### Longitudinal speed of sound and volume per atom for a set of crystals that contain gallium

In the table below, 10 crystals that contain gallium are listed together with their longitudinal speed of sound and volume per atom, which were calculated with SevenNet-0 using SevenNet 0.13.0.

```
crystal	structure	longitudinal speed of sound (km/s)	volume per atom (Å³)
GdY3Ga4O12	Pm	6.40	11.47
MgGa2Te2Se2	C2	3.02	29.26
AlGa2InS6	R3	4.93	19.39
Al3GaSe6	Cm	4.28	22.89
AlGa9In2N12	Cm	6.86	12.29
Al3GaIn2P6	P31m	5.83	22.53
AlGa3In2N6	P1	6.69	12.78
GaIn6Sb7	R3m	3.18	35.60
GaIn3As4	P-43m	3.71	28.15
AlGaIn2Se6	P-6m2	3.45	25.43
```

Of the crystals listed, AlGa9In2N12 has the highest longitudinal speed of sound, at 6.86 km/s, and MgGa2Te2Se2 the lowest, at 3.02 km/s. A larger volume per atom tends to go with a lower longitudinal speed of sound in this table. This does not hold for AlGa9In2N12 and GdY3Ga4O12. The volume per atom of AlGa9In2N12 is larger (12.29 Å³ against 11.47 Å³), but its longitudinal speed of sound is higher (6.86 km/s against 6.40 km/s). Averaged over the 3 crystals that contain selenium, the longitudinal speed of sound is 3.58 km/s, and averaged over the others, 5.37 km/s.